The table below lists the work function and mean nearest-neighbour distance of 11 films that contain silicon, calculated with PBEsol in GPAW.

```
crystal            crystal structure                     film  work function (eV)  mean nearest-neighbour distance (Å)
Si3C(11-20)                     P3m1                   10.1 Å                4.67                               1.9997
CoSi2(110)                         –   9 Å, Si at the surface                4.93                               2.2924
NiPtSiGe(100)                 Pmn2_1                    3.5 Å                4.86                               2.3635
TiNbSi4(010)                  P2_1/m                    3.6 Å                4.43                               2.4417
TiPtSi(010)                     Pnma                    7.6 Å                4.72                               2.4479
VSi2(0001)                    P6_422                   10.5 Å                4.21                               2.4712
HfTiSi2Ge2(100)                   C2                    4.4 Å                4.28                               2.5435
Y2AlSi2(100)                    Immm                    6.1 Å                3.66                               2.6676
YAlSi(110)                      Cmcm                    7.4 Å                3.95                               2.6772
Ba3Sc2Si10(11-20)                  –  10 Å, Sc at the surface                4.68                               2.6818
BaSi2(11-20)                       –  10 Å, Ba at the surface                3.11                               2.7233
```

As a rule, though not without exception, a crystal with a larger work function has a smaller mean nearest-neighbour distance. The trend does not hold for every pair. Ba3Sc2Si10(11-20) has the larger work function (4.68 eV against 4.21 eV), yet its mean nearest-neighbour distance is larger than that of VSi2(0001) (2.6818 Å against 2.4712 Å). The mean nearest-neighbour distance is largest for BaSi2(11-20) and smallest for Si3C(11-20), at 2.7233 Å and 1.9997 Å respectively.